### Crystals of the CdI2 type and their lattice parameter c and maximum atomic spin moment

Here we collect the lattice parameter c and maximum atomic spin moment of 7 crystals of the CdI2 type. The values come from calculations with PBE+D3(BJ), run in VASP 6.6.1.

```
crystal  c (Å)  max. spin moment of an atom (μB)
CrBr2     6.04                               3.7
VBr2      6.02                               2.6
VCl2      5.61                               2.6
VI2       6.49                               2.6
VO2       4.53                               1.0
CuCl2     5.55                               0.5
RuS2      4.90                               0.3
```

The smallest maximum atomic spin moment belongs to RuS2 (0.3 μB). The largest belongs to CrBr2 (3.7 μB). There is a trend between the lattice parameter c and the maximum atomic spin moment. Crystals with a larger lattice parameter c mostly show a larger maximum atomic spin moment. An exception is VI2. Its lattice parameter c of 6.49 Å is larger than the 6.04 Å of CrBr2. Its maximum atomic spin moment of 2.6 μB is smaller than the 3.7 μB of CrBr2. Compare VCl2 and CuCl2. Their lattice parameter c is almost equal, at 5.61 Å and 5.55 Å. Their maximum atomic spin moment differs, at 2.6 μB and 0.5 μB.